The table lists 14 crystals of space group Fmmm together with their formation energy and mean nearest-neighbour distance, calculated with PBEsol in GPAW.

```
crystal       formation energy (eV/atom)  mean nearest-neighbour distance (Å)
FeNiB                             −0.305                                2.112
FeCoB                             −0.334                                2.112
Hf2Te2HF3                         −1.810                                2.201
CoPtB                             −0.029                                2.243
Pt6Si2Ge                          −0.612                                2.478
AlGaCu                            −0.131                                2.533
ScTaFe                            −0.109                                2.585
MnHg2Sn2                           0.063                                2.613
Ti8Si7Ge                          −0.600                                2.614
ScCoSn                            −0.342                                2.648
NbW2Mo2                           −0.044                                2.715
In2TeS                            −0.312                                2.805
HgBi2                              0.038                                3.050
Cs2Pb2Br3Cl3                      −1.483                                3.084
```

Within this table, the formation energy and the mean nearest-neighbour distance show no clear relation.